The table below lists the minimum direct gap, effective hole mass and effective electron mass of 8 crystals of two elements, all calculated with r2SCAN+D3(BJ) in GPAW.

```
crystal            minimum direct gap (eV)  hole mass (mₑ)  electron mass (mₑ)
CdSe (wurtzite)                       1.12           0.271                 0.1
GaN (zinc blende)                     2.19           0.369                 0.2
Bi2S3 (Pnnm)                          0.85           0.512                 0.2
CuI (P4/nmm)                          2.06           0.597                 0.2
GaTe (C2/m)                           1.34           0.375                 0.2
SnSe2 (Ibam)                          1.85           0.553                 0.5
BaO (P4/nmm)                          3.96           1.719                 0.7
RuO4 (P-43n)                          2.55           3.625                 2.2
```

Among these crystals, BaO has the largest minimum direct gap, at 3.96 eV, while Bi2S3 has the smallest minimum direct gap, at 0.85 eV. Crystals with a larger effective electron mass mostly have a larger minimum direct gap as well, though the trend is not strict. An exception to this trend shows up with SnSe2 and GaN. Although SnSe2 has the larger effective electron mass of the two (0.5 mₑ against 0.2 mₑ), its minimum direct gap is smaller, at 1.85 eV against 2.19 eV.